### The electron affinity, surface energy, ionisation energy and minimum direct gap of films with (010) faces

Here we compare 9 films with (010) faces by their electron affinity, surface energy, ionisation energy and minimum direct gap. The values are not measured but calculated, with PBEsol in VASP.

\begin{tabular}{lrrrrrr}
\hline
crystal & crystal structure & film & electron affinity (eV) & surface energy (J/m²) & ionisation energy (eV) & minimum direct gap (eV) \\
\hline
Mg2SiO4(010) & Pbam & 8.8 Å & 2.304 & 1.7 & 5.9 & 3.622 \\
ZrO2(010) & Pca2\_1 & 15.2 Å & 3.688 & 1.8 & 7.1 & 3.467 \\
AlAsN2O(010) & Cc & 8.7 Å & 4.282 & 1.6 & 6.4 & 2.134 \\
Ga4InP5(010) & Cm & 3.9 Å & 3.776 & 0.7 & 5.5 & 1.947 \\
TaVO5(010) & P2\_1/m & 7.4 Å & 4.971 & 0.6 & 6.7 & 1.763 \\
Cd5Se2S3(010) & Cm & 6.3 Å & 4.137 & 0.4 & 5.8 & 1.625 \\
GaIn3N4(010) & Cm & 3.4 Å & 4.213 & 1.2 & 5.4 & 1.403 \\
Y4InN5(010) & Immm & 9.7 Å & 2.825 & 1.0 & 3.6 & 0.790 \\
In3Sb2As(010) & Imm2 & 13.5 Å & 4.269 & 0.4 & 4.6 & 0.318 \\
\hline
\end{tabular}

- Averaged over the 4 crystals that contain oxygen, the surface energy is 1.4 J/m². Over the remaining crystals it is 0.7 J/m².
- On the whole, the minimum direct gap is larger where the surface energy is higher, though the tendency is not without exceptions.
- Compare GaIn3N4(010) with Ga4InP5(010). The surface energy of GaIn3N4(010) is 1.2 J/m², that of Ga4InP5(010) 0.7 J/m², and yet the minimum direct gap of GaIn3N4(010) (1.403 eV) is smaller than that of Ga4InP5(010) (1.947 eV).